Calculations with LAK in VASP 6.6.1 yield the densities of states near the Fermi level of 11 crystals that contain arsenic, which the table collects. All structures used here had first been relaxed with PBE. Mean atomic masses are given by the formula of each crystal and are not calculated results.

| crystal | structure | DOS within 0.2 eV of the Fermi level (states/eV per atom) | mean atomic mass (u) |
|---|---|---|---|
| In4SbAs2N | Pm | 0.08 | 93 |
| Li5As | R32 | 0.31 | 18 |
| Hg2AsCl | P3m1 | 0.16 | 128 |
| Al4SbAs2N | Pm | 0.09 | 49 |
| Ga2Sb3AsP4 | R3m | 0.15 | 70 |
| PdReAs | P31m | 0.78 | 123 |
| In3AsPN | P3m1 | 0.10 | 77 |
| RbFeNiAs2 | I-4m2 | 0.42 | 70 |
| PdAs2O6 | P-31m | 0.46 | 39 |
| CdAs | zinc blende | 0.86 | 94 |
| NaFeNiAs2 | I-4m2 | 0.38 | 57 |

Between density of states near the Fermi level and mean atomic mass, the values in the table reveal no clear connection. Of the crystals in the table, CdAs has the highest density of states near the Fermi level, 0.86 states/eV per atom, and In4SbAs2N the lowest density of states near the Fermi level, 0.08 states/eV per atom. Among the crystals, 3 contain nitrogen. Their densities of states near the Fermi level average 0.09 states/eV per atom, those of the others 0.44 states/eV per atom.